### Density, elastic constant C12 and elastic constant C44 of crystals that contain magnesium

I calculated the density, elastic constant C12 and elastic constant C44 of 7 crystals that contain magnesium with SevenNet-0, using SevenNet, and collected the results in the table below. Unlike the other columns, the mean atomic mass needs no calculation beyond the formula.

\begin{tabular}{lrrrrr}
\hline
crystal & structure & density (g/cm³) & C12 (GPa) & mean atomic mass (u) & C44 (GPa) \\
\hline
Mg2ZrSiO6 & R3 & 4.2 & 133.1 & 26.4 & 69.8 \\
MgZnO2 & P3m1 & 4.1 & 102.7 & 30.4 & 43.1 \\
Mg2SiSnN4 & I-4 & 4.2 & 99.2 & 31.4 & 111.6 \\
Mg2Ag & I4/mmm & 4.4 & 46.3 & 52.2 & 26.8 \\
MgGa2Se4 & I-4 & 4.3 & 24.0 & 68.5 & 24.6 \\
Mg2GaPt & F-43m & 7.9 & 94.9 & 78.4 & 29.6 \\
MgPbSeS & R3m & 6.0 & 39.9 & 85.6 & 29.1 \\
\hline
\end{tabular}

Crystals with a higher elastic constant C12 mostly have a higher elastic constant C44 as well. Mg2ZrSiO6 has a higher elastic constant C12 than Mg2SiSnN4 (133.1 GPa against 99.2 GPa), yet its elastic constant C44 is lower (69.8 GPa against 111.6 GPa). I find the highest elastic constant C12 for Mg2ZrSiO6 (133.1 GPa) and the lowest elastic constant C12 for MgGa2Se4 (24.0 GPa).